# Young's modulus, longitudinal speed of sound, maximum zone-centre phonon frequency without LO shift and Debye temperature across crystals of two elements

Table below has 7 crystals of two elements. Columns: Young's modulus, longitudinal speed of sound, maximum zone-centre phonon frequency without LO shift and Debye temperature. All values calculated with PBEsol in VASP 6.6.1.

| crystal | Young's modulus (GPa) | longitudinal speed of sound (km/s) | max. phonon at Γ, no LO shift (cm⁻¹) | elastic Debye temperature (K) |
|---|---|---|---|---|
| HfSe (WC type) | 213.01 | 4.7 | 219.3 | 340.06 |
| TiCu2 (P6/mmm) | 168.72 | 5.6 | 248.3 | 414.70 |
| WMo2 (I4/mmm) | 355.41 | 6.0 | 259.4 | 425.56 |
| TiAs (NiAs type) | 174.64 | 6.1 | 281.8 | 436.78 |
| Al5W (P6_322) | 246.50 | 6.8 | 410.6 | 559.33 |
| CoB (Pnma) | 421.79 | 8.5 | 725.0 | 781.47 |
| SiC (Imm2) | 318.99 | 11.1 | 916.8 | 976.86 |

The maximum zone-centre phonon frequency without LO shift of SiC is the highest here, 916.8 cm⁻¹. That of HfSe is the lowest, 219.3 cm⁻¹. Checked the order. Maximum zone-centre phonon frequency without LO shift and Debye temperature rank all crystals the same way, without exception.